Computed Fermi velocity, c-axis Drude plasma energy and mean nearest-neighbour distance of crystals of space group P3m1

Here are 11 crystals of space group P3m1. For each one we give the Fermi velocity, c-axis Drude plasma energy and mean nearest-neighbour distance, calculated with r2SCAN in VASP.

```
crystal  mean Fermi velocity (×10⁵ m/s)  c-axis Drude plasma energy (eV)  mean nearest-neighbour distance (Å)
TiMoC                              2.04                             1.82                                 2.12
TiIn2Ag                            2.87                             1.58                                 2.94
TiAl2Ag                            2.43                             3.37                                 2.80
WGeC2                              5.55                             4.15                                 2.01
HfTiCN                             4.54                             5.44                                 2.20
NbVSi                              4.82                             4.50                                 2.45
AlWCN                              4.11                             2.96                                 1.96
TiNbC                              2.72                             4.20                                 2.16
Al2CuAg                            8.73                             6.44                                 2.64
Ti2AlPt                            2.71                             1.71                                 2.70
AlWAsC                             6.37                             8.74                                 2.13
```

The c-axis Drude plasma energy spans a range from 1.58 eV for TiIn2Ag to 8.74 eV for AlWAsC. Crystals with a higher c-axis Drude plasma energy tend to have a higher Fermi velocity as well. Take TiAl2Ag and TiIn2Ag. The c-axis Drude plasma energy of TiAl2Ag is higher, 3.37 eV against 1.58 eV. But its Fermi velocity is lower, 2.43 ×10⁵ m/s against 2.87 ×10⁵ m/s. HfTiCN and WGeC2 are another exception. HfTiCN has the higher c-axis Drude plasma energy (5.44 eV against 4.15 eV). Yet its Fermi velocity is lower: 4.54 ×10⁵ m/s against 5.55 ×10⁵ m/s. Among the crystals that contain titanium, 6 in all, the mean c-axis Drude plasma energy is 3.02 eV. Among the others it is 5.36 eV. A similar c-axis Drude plasma energy does not mean a similar Fermi velocity. WGeC2 and TiNbC show this: 4.15 eV and 4.20 eV for the c-axis Drude plasma energy, but 5.55 ×10⁵ m/s and 2.72 ×10⁵ m/s for the Fermi velocity.